**Crystals that contain nitrogen: calculated formation energy, volume per atom and density**

This table collects calculated formation energy, volume per atom and density for 13 crystals that contain nitrogen, obtained with PBEsol in VASP 6.6.1.

| crystal | formation energy (eV/atom) | volume per atom (Å³) | density (g/cm³) |
|---|---|---|---|
| HfTi6N7 (I4/mmm) | -1.940 | 9.662 | 6.92 |
| WMo2N3 (P-3m1) | -0.562 | 9.856 | 11.73 |
| Nb3CrC2N2 (Cm) | -0.648 | 10.287 | 7.72 |
| HfMo2N3 (P6_3/mmc) | -0.919 | 10.351 | 11.03 |
| TaMoCN (P-6) | -0.544 | 11.110 | 11.32 |
| AlGaIn2N4 (Cmmm) | -0.150 | 11.117 | 7.14 |
| MoN (zinc blende) | -0.221 | 12.204 | 7.48 |
| Zr2N2O (Cc) | -2.198 | 12.696 | 5.92 |
| B3SbAs2N2 (P3m1) | 0.186 | 12.723 | 5.42 |
| Y6ScAlN8 (R-3m) | -1.755 | 13.161 | 5.66 |
| Y6ScGaN8 (C2/m) | -1.632 | 13.341 | 5.91 |
| Al2InSbN2 (Imm2) | -0.624 | 16.515 | 5.34 |
| Sn3N4 (P6_3) | 0.185 | 16.574 | 5.90 |

The highest formation energy in the table belongs to B3SbAs2N2 (0.186 eV/atom), the lowest to Zr2N2O (-2.198 eV/atom). Sorting by formation energy gives no clear order in volume per atom. With 0.186 eV/atom and 0.185 eV/atom, the formation energy of B3SbAs2N2 and Sn3N4 is almost equal. Their volume per atom differs clearly, 12.723 Å³ for B3SbAs2N2 and 16.574 Å³ for Sn3N4.